Table of band gap and volume per atom for crystals that contain cadmium

The data set covers 9 crystals that contain cadmium. Their band gap and volume per atom are computed values, from r2SCAN+rVV10 calculations run in VASP. Mean atomic masses are included for reference and are derived from the formulae, not from the calculations.

```
crystal	structure	mean atomic mass (u)	band gap (eV)	volume per atom (Å³)
ZnCdSe2	P-3m1	83.9	1.4	25.4
MgCd3Se4	P-43m	84.7	1.5	27.8
ZnCdO2	P-4m2	52.4	0.3	13.8
CdHg3S4	Pm-3m	105.3	0.0	20.7
Cd2TeSe	R-3m	107.8	0.0	25.2
CdSiN2	R3m	42.1	0.0	12.1
CdSn5O6	Cm	66.8	0.4	16.9
CdSnO2	Pmn2_1	65.8	0.6	15.4
Cd2C	antifluorite	78.9	0.0	16.4
```

Crystals with a larger volume per atom generally also have a higher mean atomic mass, although the pattern is not without exceptions. The trend does not hold for ZnCdSe2 and CdHg3S4. Although ZnCdSe2 has the larger volume per atom of the two (25.4 Å³ versus 20.7 Å³), its mean atomic mass of 83.9 u is lower than that of CdHg3S4 (105.3 u). Splitting the table, the 3 crystals that contain selenium average 26.1 Å³ in volume per atom, and the remainder 15.9 Å³. The values of volume per atom span from 12.1 Å³ (CdSiN2) up to 27.8 Å³ (MgCd3Se4).